Below, 9 crystals that contain ruthenium are compared by their Young's modulus and mean nearest-neighbour distance. Every entry is a calculated result, obtained with PET-OMat-S in UPET.

| crystal | structure | Young's modulus (GPa) | mean nearest-neighbour distance (Å) |
|---|---|---|---|
| Ru2SiGe | Pmn2_1 | 236.58 | 2.471 |
| CrRuN2 | P3m1 | 95.20 | 1.896 |
| BaRuO3 | cubic perovskite | 182.69 | 2.193 |
| Fe3Ru | Cu3Au type | 243.73 | 2.524 |
| TiNi2RuSi8 | P2/m | 143.60 | 2.369 |
| Al8CoNiPt2Ru4 | I4/mmm | 245.24 | 2.578 |
| NiPd2RuSi4 | Pm | 194.95 | 2.389 |
| CoRu3Mo3 | R3m | 245.54 | 2.689 |
| RhRu3W2Mo2 | Pm | 220.93 | 2.725 |

The Young's modulus ranges from 95.20 GPa for CrRuN2 to 245.54 GPa for CoRu3Mo3. The Young's modulus and the mean nearest-neighbour distance tend to increase together. The tendency does not hold for Fe3Ru and RhRu3W2Mo2: Fe3Ru has the higher Young's modulus, 243.73 GPa against 220.93 GPa, but a smaller mean nearest-neighbour distance, 2.524 Å against 2.725 Å.